Films that contain germanium: ionisation energy, electron affinity and minimum direct gap

Here we look at 10 films that contain germanium. For each one, the table gives the ionisation energy, electron affinity and minimum direct gap, calculated with SCAN using VASP. Before these calculations, the crystal structures had been relaxed with a different method, PBEsol.

```
crystal,crystal structure,film,ionisation energy (eV),electron affinity (eV),minimum direct gap (eV)
Mg2Ge(111),antifluorite,7.3 Å,3.44,2.493,1.08
GeTe(11-20),R3m,4.2 Å,4.48,4.119,0.61
SiGe(010),Imm2,"12.9 Å, H-capped",4.57,3.894,0.90
GeSn2Te2Se(11-20),P3m1,8.5 Å,4.68,4.035,0.77
Sc2GeTe4(100),I-4m2,8.7 Å,4.70,4.140,0.56
Cu2GeSe3(010),Cc,11.8 Å,5.08,4.819,0.36
Ge3N4(0001),P6_3/m,6.2 Å,6.49,5.016,1.48
ZrGeO4(100),Cmmm,13.1 Å,8.19,6.595,1.60
GeSnO4(010),P2_1/c,9.3 Å,8.55,6.331,2.22
SiGeO4(110),I4_1md,6.5 Å,8.93,5.378,3.55
```

The electron affinity runs from 2.493 eV for Mg2Ge(111) up to 6.595 eV for ZrGeO4(100). There is a tendency here: a higher ionisation energy usually goes along with a larger electron affinity. SiGeO4(110) and ZrGeO4(100) go against this. With 8.93 eV, SiGeO4(110) has the higher ionisation energy (for ZrGeO4(100) it is 8.19 eV), but the electron affinity of SiGeO4(110), 5.378 eV, is smaller than that of ZrGeO4(100), 6.595 eV. Averaged over the 3 crystals that contain oxygen, the electron affinity is 6.101 eV. Over all the others, it is 4.074 eV.